Exercise: density of states near the Fermi level, net spin moment per atom and degree of spin polarisation near the Fermi level for crystals that contain platinum

The density of states near the Fermi level, net spin moment per atom and degree of spin polarisation near the Fermi level of 19 crystals that contain platinum were calculated with PBE. The program was VASP. The results are in the table.

| crystal | DOS within 0.2 eV of the Fermi level (states/eV per atom) | net moment per atom (μB) | degree of spin polarisation (%) |
|---|---|---|---|
| TiCoCuPt (P4mm) | 0.4 | 0.07 | 22.93 |
| TiFeNi3Pt3 (P-4m2) | 0.6 | 0.66 | 64.85 |
| MnCrCd2Pt2 (R3m) | 0.6 | 1.42 | 21.61 |
| Fe2Co2Au3Pt (P4mm) | 0.6 | 1.23 | 51.85 |
| Fe5Ni4Pt (Pmmm) | 0.6 | 1.63 | 45.05 |
| MnFe2Pt3 (P2/m) | 0.6 | 1.78 | 20.56 |
| FeHgPt2 (P4/mmm) | 0.6 | 0.90 | 52.17 |
| Co3NiPtSi5 (P4mm) | 0.6 | 0.16 | 45.00 |
| CoPtAsI (P3m1) | 0.7 | 0.09 | 26.73 |
| FePdPt (P3m1) | 0.8 | 1.22 | 52.99 |
| Fe3Pt2 (I4/mmm) | 0.8 | 1.79 | 40.11 |
| Fe2Ni3Pt3 (P-4m2) | 0.9 | 1.18 | 58.56 |
| Fe4Co2NiPt (C2/m) | 0.9 | 1.85 | 62.03 |
| VPt3 (I4/mmm) | 0.9 | 0.16 | 32.60 |
| FeNi3PdPt3 (P-4m2) | 1.0 | 0.80 | 41.10 |
| CrCd2NiPt2 (R3m) | 1.0 | 0.71 | 15.70 |
| NiPdPt2 (Pmmm) | 1.6 | 0.41 | 36.63 |
| Ni3Pt5 (Cmm2) | 1.6 | 0.50 | 51.06 |
| Ni2Pt (CdI2 type) | 1.6 | 0.53 | 75.59 |

Ni2Pt has the highest degree of spin polarisation near the Fermi level in the table, 75.59 %. The lowest degree of spin polarisation near the Fermi level belongs to CrCd2NiPt2, with 15.70 %. There is no clear connection between the degree of spin polarisation near the Fermi level and the net spin moment per atom in these data. Fe2Co2Au3Pt and Ni3Pt5 are almost alike in degree of spin polarisation near the Fermi level, with 51.85 % and 51.06 %. In net spin moment per atom they are clearly apart, with 1.23 μB and 0.50 μB.